Calculated density and mean nearest-neighbour distance for crystals that contain copper

We consider 10 crystals that contain copper. Their density and mean nearest-neighbour distance were computed in SevenNet at the SevenNet-l3i5 level and are listed below. The mean atomic mass in the table was not computed. It is fixed by the chemical formula.

```json
[
  {"crystal": "CuAuSn2 (P-3m1)", "density (g/cm³)": 9.646, "mean nearest-neighbour distance (Å)": 2.727, "mean atomic mass (u)": 124.5},
  {"crystal": "CuTe (zinc blende)", "density (g/cm³)": 6.315, "mean nearest-neighbour distance (Å)": 2.537, "mean atomic mass (u)": 95.6},
  {"crystal": "Ni3CuAg2Sn2 (Pmm2)", "density (g/cm³)": 9.488, "mean nearest-neighbour distance (Å)": 2.648, "mean atomic mass (u)": 86.6},
  {"crystal": "MnCoCu3Pd3 (P-4m2)", "density (g/cm³)": 9.621, "mean nearest-neighbour distance (Å)": 2.634, "mean atomic mass (u)": 78.0},
  {"crystal": "Cu3Sn (P6_3/mmc)", "density (g/cm³)": 8.882, "mean nearest-neighbour distance (Å)": 2.639, "mean atomic mass (u)": 77.3},
  {"crystal": "Cu2Ge (antifluorite)", "density (g/cm³)": 7.195, "mean nearest-neighbour distance (Å)": 2.465, "mean atomic mass (u)": 66.6},
  {"crystal": "Ti2Al5Cu2Rh5 (P4mm)", "density (g/cm³)": 7.420, "mean nearest-neighbour distance (Å)": 2.608, "mean atomic mass (u)": 62.3},
  {"crystal": "PdCu3N (Pm-3m)", "density (g/cm³)": 8.855, "mean nearest-neighbour distance (Å)": 2.100, "mean atomic mass (u)": 62.2},
  {"crystal": "Mg3Cu8Pd (P-4m2)", "density (g/cm³)": 6.817, "mean nearest-neighbour distance (Å)": 2.571, "mean atomic mass (u)": 57.3},
  {"crystal": "CuSiO3 (Pmn2_1)", "density (g/cm³)": 3.374, "mean nearest-neighbour distance (Å)": 1.667, "mean atomic mass (u)": 27.9}
]
```

At the top of the range lies CuAuSn2, with a mean nearest-neighbour distance of 2.727 Å. At the bottom lies CuSiO3, with 1.667 Å. The density and the mean nearest-neighbour distance tend to rise together. Where the density is higher, the mean nearest-neighbour distance is mostly larger too.

Not every pair follows this. PdCu3N has a density of 8.855 g/cm³, and Mg3Cu8Pd one of 6.817 g/cm³. The mean nearest-neighbour distance of PdCu3N is smaller, however, at 2.100 Å compared with 2.571 Å. Compare Cu3Sn and PdCu3N. Their density is nearly the same, 8.882 g/cm³ and 8.855 g/cm³. Their mean nearest-neighbour distance, however, differs clearly: 2.639 Å and 2.100 Å.